Using GPAW at the PBE level, we computed the minimum direct gap and volume per atom of 6 crystals of space group Pn-3m. The table collects these results. The column with the mean atomic mass comes straight from the formula, not from the calculations.

| crystal | mean atomic mass (u) | minimum direct gap (eV) | volume per atom (Å³) |
|---|---|---|---|
| Ag2S | 83 | 1.53 | 26.9 |
| Au2S | 142 | 1.84 | 25.7 |
| Cu2Se | 69 | 1.49 | 24.2 |
| Mg3As2 | 45 | 0.65 | 24.0 |
| Mg3P2 | 27 | 1.23 | 21.8 |
| Cu2O | 48 | 0.45 | 13.5 |

Crystals with a larger volume per atom mostly have a larger minimum direct gap as well, although this is a tendency rather than a strict rule. The tendency does not hold for Ag2S and Au2S. The volume per atom of Ag2S is larger, 26.9 Å³ against 25.7 Å³, but its minimum direct gap, 1.53 eV, is smaller than that of Au2S, 1.84 eV. The volume per atom ranges from 13.5 Å³ for Cu2O to 26.9 Å³ for Ag2S.